For 8 crystals that contain silicon, the linear thermal expansion coefficient at 300 K and birefringence were calculated with PBEsol, using Quantum ESPRESSO 7.5, and are collected in the table.

| crystal | linear thermal expansion at 300 K (×10⁻⁶/K) | birefringence, extraordinary less ordinary index |
|---|---|---|
| SiO2 (P4_12_12) | 27.91 | -0.004 |
| ZrPtSi (half-Heusler) | 6.29 | 0.000 |
| HfPtSi (half-Heusler) | 6.16 | 0.000 |
| SiSnC2 (P-4m2) | 3.27 | 0.043 |
| SiC (P6_3mc) | 2.28 | 0.058 |
| ZrHfSi2O8 (I-4m2) | 2.83 | 0.059 |
| HfSiO4 (I4_1/amd) | 2.81 | 0.060 |
| SiGeO4 (I4_1md) | 5.18 | 0.070 |

At the top of the range in linear thermal expansion coefficient at 300 K stands SiO2 with 27.91 ×10⁻⁶/K. At the bottom stands SiC with 2.28 ×10⁻⁶/K. Crystals with a higher birefringence mostly have a smaller linear thermal expansion coefficient at 300 K. An exception is seen for SiGeO4 and SiC: SiGeO4 has the higher birefringence of the two (0.070 against 0.058), yet its linear thermal expansion coefficient at 300 K is larger (5.18 ×10⁻⁶/K against 2.28 ×10⁻⁶/K).